Results for crystals that contain copper: Fermi velocity and density of states near the Fermi level

Listed are 13 crystals that contain copper with their Fermi velocity and density of states near the Fermi level, each calculated with PBEsol in Elk. The crystal structures had been relaxed beforehand with PBE.

<table>
<tr><th>crystal</th><th>structure</th><th>mean Fermi velocity (×10⁵ m/s)</th><th>DOS within 0.2 eV of the Fermi level (states/eV per atom)</th></tr>
<tr><td>FeCu2</td><td>fluorite</td><td>3.3</td><td>0.89</td></tr>
<tr><td>TaCu</td><td>R-3m</td><td>5.3</td><td>0.77</td></tr>
<tr><td>NiCu2Ag</td><td>F-43m</td><td>5.7</td><td>0.47</td></tr>
<tr><td>CuSn2</td><td>I4/mmm</td><td>9.4</td><td>0.42</td></tr>
<tr><td>AlNiCu2</td><td>F-43m</td><td>7.9</td><td>0.41</td></tr>
<tr><td>Zn2NiCu</td><td>Pmmm</td><td>6.5</td><td>0.41</td></tr>
<tr><td>CuS</td><td>P4_2/mmc</td><td>6.2</td><td>0.39</td></tr>
<tr><td>ScInCu2</td><td>Heusler</td><td>6.1</td><td>0.39</td></tr>
<tr><td>ZnCuO2</td><td>P4/mmm</td><td>4.5</td><td>0.38</td></tr>
<tr><td>Al2CuAg</td><td>Cm</td><td>9.9</td><td>0.33</td></tr>
<tr><td>AlCu</td><td>C2/m</td><td>9.6</td><td>0.31</td></tr>
<tr><td>Cu2AuSn</td><td>Heusler</td><td>10.5</td><td>0.28</td></tr>
<tr><td>AlCu</td><td>WC type</td><td>8.5</td><td>0.24</td></tr>
</table>

The density of states near the Fermi level ranges from 0.24 states/eV per atom for AlCu (WC type) to 0.89 states/eV per atom for FeCu2. As a tendency, crystals whose density of states near the Fermi level is higher have a lower Fermi velocity. An exception is CuSn2: its density of states near the Fermi level is higher than that of ZnCuO2 (0.42 states/eV per atom against 0.38 states/eV per atom), yet its Fermi velocity is higher (9.4 ×10⁵ m/s against 4.5 ×10⁵ m/s). Averaged over the 4 crystals that contain aluminium, the density of states near the Fermi level is 0.32 states/eV per atom, against 0.49 states/eV per atom for the rest.